## Computed density, maximum zone-centre phonon frequency without LO shift, minimum optical phonon frequency and volume per atom for crystals that contain niobium

Computed with PET-OMat-S (UPET): density, maximum zone-centre phonon frequency without LO shift, minimum optical phonon frequency and volume per atom for 12 crystals that contain niobium.

| crystal | density (g/cm³) | max. phonon at Γ, no LO shift (cm⁻¹) | min. optical phonon at Γ (cm⁻¹) | volume per atom (Å³) |
|---|---|---|---|---|
| Ti2Nb3CrN6 (Cm) | 6.894 | 604 | 48.98 | 10.2 |
| NbV2IrO8 (C2/m) | 6.466 | 704 | -196.75 | 11.0 |
| ZrTa2Nb2N5 (R-3m) | 10.545 | 520 | 67.94 | 11.2 |
| ZrNb6N7 (R-3m) | 7.897 | 526 | 71.99 | 11.2 |
| NbVC (P2/m) | 6.832 | 715 | 177.03 | 12.6 |
| HfNbVO6 (Cm) | 6.006 | 773 | -89.48 | 12.9 |
| NbSbO4 (Cmmm) | 5.544 | 627 | -208.06 | 13.9 |
| NbFeSn2O6 (Pmm2) | 5.565 | 820 | -107.58 | 14.4 |
| ZrNbV2Si4 (Pmm2) | 5.406 | 405 | 61.96 | 15.3 |
| TaNbMoP3 (Amm2) | 8.246 | 399 | 99.91 | 15.5 |
| Nb5W2 (I4/mmm) | 11.218 | 232 | 49.97 | 17.6 |
| Ta2Nb3 (R-3m) | 11.630 | 185 | 99.30 | 18.3 |

At 11.630 g/cm³, the density of Ta2Nb3 is the highest here. The density of ZrNbV2Si4, 5.406 g/cm³, is the lowest. Where the maximum zone-centre phonon frequency without LO shift is higher, the density is mostly lower.

An exception: NbVC has a higher maximum zone-centre phonon frequency without LO shift than ZrNbV2Si4 (715 cm⁻¹, 405 cm⁻¹), and still its density is higher (6.832 g/cm³, 5.406 g/cm³). With almost equal maximum zone-centre phonon frequency without LO shift (405 cm⁻¹ and 399 cm⁻¹), ZrNbV2Si4 and TaNbMoP3 still differ clearly in density (5.406 g/cm³ and 8.246 g/cm³). The density averages 10.140 g/cm³ over the 3 crystals that contain tantalum and 6.870 g/cm³ over the rest.

The negative values here mark imaginary phonon frequencies, and those mean the structure isn't stable in this form.